I computed the ionisation energy and band gap for 8 films that contain carbon with SCAN, using VASP, and collect the results in the following table. Before these calculations, I relaxed the crystal structures with PBE.

```
crystal	crystal structure	film	ionisation energy (eV)	band gap (eV)
SiGe2C3(010)	Cm	9.6 Å	4.785	0.204
Si5Ge2C(100)	I-4	13.2 Å	5.043	0.545
SiC2(11-20)	P3m1	5.9 Å	5.204	0.511
SiC(11-20)	P-6m2	10.8 Å	5.211	0.806
Cs2TeC2SN2(100)	–	8 Å, Te at the surface	5.365	4.093
CsCSN(100)	–	8 Å, S at the surface	5.674	4.641
PbCO3(010)	Pnma	5.2 Å	6.978	4.106
MgC2(001)	I4/mmm	14.1 Å	7.068	2.607
```

In this table MgC2(001) has the highest ionisation energy, 7.068 eV, and SiGe2C3(010) the lowest, 4.785 eV. Crystals with a higher ionisation energy mostly have a larger band gap as well. Not every pair follows this. For MgC2(001) the ionisation energy is 7.068 eV and for CsCSN(100) it is 5.674 eV, so MgC2(001) has the higher ionisation energy, yet the band gap of MgC2(001), 2.607 eV, is smaller than that of CsCSN(100), 4.641 eV.